We calculate the outward shift of the neighbours, defect formation energy and maximum shift of a host atom of 12 silicon vacancies in crystals that contain germanium with PBEsol in GPAW 26.7.0, and the table below gives the results.

| crystal | crystal structure | defect | mean outward shift of neighbours (Å) | defect formation energy (eV) | max. shift of a host atom (Å) |
|---|---|---|---|---|---|
| Si2Ge2Sn | Cm | Si vacancy (next to 3 Ge and 1 Si), cell of 29 atoms | −0.554 | 1.89 | 1.94 |
| Si8Ge3Sn | P3m1 | Si vacancy (site 3 of 8), cell of 35 atoms | −0.479 | 1.25 | 1.95 |
| Si5Ge2 | Cm | Si vacancy (site 8 of 10), cell of 27 atoms | −0.384 | 3.14 | 0.58 |
| Si3Ge3C | Cm | Si vacancy (site 6 of 6), cell of 27 atoms | −0.377 | 1.77 | 0.66 |
| Si2Ge | C2/m | Si vacancy (next to 2 Ge and 2 Si), −3% biaxial strain in the (001) plane, cell of 35 atoms | −0.374 | 2.28 | 0.63 |
| Si9Ge | R3m | Si vacancy (site 1 of 9), cell of 29 atoms | −0.372 | 3.49 | 0.70 |
| Si5Ge7 | R3 | Si vacancy (site 5 of 5), cell of 23 atoms | −0.337 | 2.48 | 0.51 |
| SiGe | Cm | Si vacancy (site 3 of 5), cell of 29 atoms | −0.294 | 2.85 | 0.49 |
| Si13Ge | Cm | Si vacancy (site 13 of 13), cell of 27 atoms | −0.233 | 3.29 | 0.40 |
| Be2SiGeAs4 | I-4 | Si vacancy, cell of 39 atoms | −0.232 | 3.54 | 0.24 |
| Si3Ge | Pmm2 | Si vacancy (site 3 of 3), +1% biaxial strain in the (100) plane, cell of 31 atoms | −0.183 | 3.23 | 0.36 |
| Si4GeC | P3m1 | Si vacancy (site 3 of 4), cell of 23 atoms | 0.209 | 2.54 | 0.44 |

As a tendency, the table pairs a larger outward shift of the neighbours with a smaller maximum shift of a host atom. The Si vacancy in Si9Ge and the Si vacancy in Si5Ge2 go against this tendency: the Si vacancy in Si9Ge has the larger outward shift of the neighbours (−0.372 Å against −0.384 Å), yet its maximum shift of a host atom is larger, 0.70 Å against 0.58 Å. The maximum shift of a host atom ranges from 0.24 Å for the Si vacancy in Be2SiGeAs4 to 1.95 Å for the Si vacancy in Si8Ge3Sn.